For 18 crystals that contain aluminium, minimum direct gaps were calculated with AM05, using SIESTA. The results are collected below. The geometries come from a prior relaxation with PBEsol. Unlike the other values, the mean atomic mass comes directly from the formula.

<table>
<tr><th>crystal</th><th>structure</th><th>mean atomic mass (u)</th><th>minimum direct gap (eV)</th></tr>
<tr><td>AlP</td><td>wurtzite</td><td>28.98</td><td>2.370</td></tr>
<tr><td>LaLuAl2O6</td><td>Fm-3m</td><td>46.38</td><td>3.203</td></tr>
<tr><td>Na2AlH4ClO4</td><td>P4/nmm</td><td>14.70</td><td>4.667</td></tr>
<tr><td>Al2GaP2N</td><td>Imm2</td><td>33.27</td><td>0.789</td></tr>
<tr><td>TaAlO4</td><td>Pbcn</td><td>45.32</td><td>3.281</td></tr>
<tr><td>AlAs</td><td>wurtzite</td><td>50.95</td><td>1.867</td></tr>
<tr><td>YAlO3</td><td>Pnma</td><td>32.78</td><td>5.709</td></tr>
<tr><td>YScAlN3</td><td>Imm2</td><td>33.81</td><td>0.992</td></tr>
<tr><td>Al5As4P</td><td>I-4m2</td><td>46.56</td><td>1.553</td></tr>
<tr><td>Al3In2N5</td><td>R-3m</td><td>38.06</td><td>1.977</td></tr>
<tr><td>HfAl2PbO6</td><td>R32</td><td>53.56</td><td>3.047</td></tr>
<tr><td>Al2GaInN4</td><td>Cm</td><td>36.82</td><td>1.828</td></tr>
<tr><td>SrHfAl2O6</td><td>Imm2</td><td>41.61</td><td>4.007</td></tr>
<tr><td>Sc3Al2N5</td><td>C2/m</td><td>25.89</td><td>1.431</td></tr>
<tr><td>LaScAl2O6</td><td>Fm-3m</td><td>33.38</td><td>1.800</td></tr>
<tr><td>AlGaIn2P4</td><td>I-4</td><td>56.28</td><td>1.631</td></tr>
<tr><td>Al2In2Sb3P</td><td>Pmm2</td><td>84.98</td><td>0.488</td></tr>
<tr><td>MgTiAl2O6</td><td>P4/mmm</td><td>22.21</td><td>0.976</td></tr>
</table>

Compared crystal by crystal, mean atomic mass and minimum direct gap follow no recognizable pattern.